Computed densities of states near the Fermi level of crystals that contain ruthenium

We computed densities of states near the Fermi level with PBEsol in Quantum ESPRESSO 7.5 for 6 crystals that contain ruthenium, and the table gives the results. Before these calculations, the crystal structures were relaxed with a different method, PBE. Unlike the other columns, the mean atomic mass needs no calculation, since the formula fixes it.

\begin{tabular}{lrrr}
\hline
crystal & structure & DOS within 0.2 eV of the Fermi level (states/eV per atom) & mean atomic mass (u) \\
\hline
LaRu3Si2 & P6/mmm & 0.91 & 83.0 \\
RuMo & P3m1 & 0.90 & 98.5 \\
TaRu3C4 & Cmmm & 0.65 & 66.5 \\
RuMoSi2Ge2 & Amm2 & 0.56 & 66.4 \\
Al4CuRu & I422 & 0.51 & 45.4 \\
Nb2RuN3 & I4/mmm & 0.50 & 54.8 \\
\hline
\end{tabular}

If you compare crystals two at a time, the one with the higher mean atomic mass mostly also has the higher density of states near the Fermi level. The tendency does not hold for RuMo and LaRu3Si2. The mean atomic mass is 98.5 u for RuMo and 83.0 u for LaRu3Si2, while the density of states near the Fermi level is 0.90 states/eV per atom and 0.91 states/eV per atom respectively, so the density of states near the Fermi level of RuMo is lower. Looking at the density of states near the Fermi level, LaRu3Si2 sits at the top with 0.91 states/eV per atom, while Nb2RuN3 is at the bottom with 0.50 states/eV per atom.